Calculations were carried out with VASP at the r2SCAN level for 8 point defects in crystals that contain tin. The density of states near the Fermi level and distance to the site's neighbours obtained are listed below.

| crystal | crystal structure | defect | DOS within 0.4 eV of the Fermi level (states/eV per atom) | mean distance to neighbours (Å) |
|---|---|---|---|---|
| Sn | diamond | 12.5% Fe | 0.435 | 2.6477 |
| LaSn3 | Cu3Au type | Ce-doped, cell of 32 atoms | 0.660 | 3.3510 |
| CdSnB4 | Pmmm | Li-doped, cell of 24 atoms | 0.247 | 2.6701 |
| Si3Ge3SnC | Pmm2 | Bi-doped, cell of 32 atoms | 0.132 | 2.6536 |
| Ni3Sn | P6_3/mmc | As-doped, cell of 24 atoms | 0.744 | 2.5586 |
| SnO | – | 25% F, sheet | 0.372 | 2.3693 |
| HfSnSe2S2 | – | 8.33% Cl, sheet | 0.074 | 2.8105 |
| Si2Sn | Cm | 6.25% P | 0.138 | 2.4558 |

For the crystals listed, the distance to the site's neighbours does not follow the density of states near the Fermi level in any evident way. Among the crystals listed, the density of states near the Fermi level is highest for As-doped Ni3Sn, at 0.744 states/eV per atom, and lowest for HfSnSe2S2 with 8.33% Cl, at 0.074 states/eV per atom.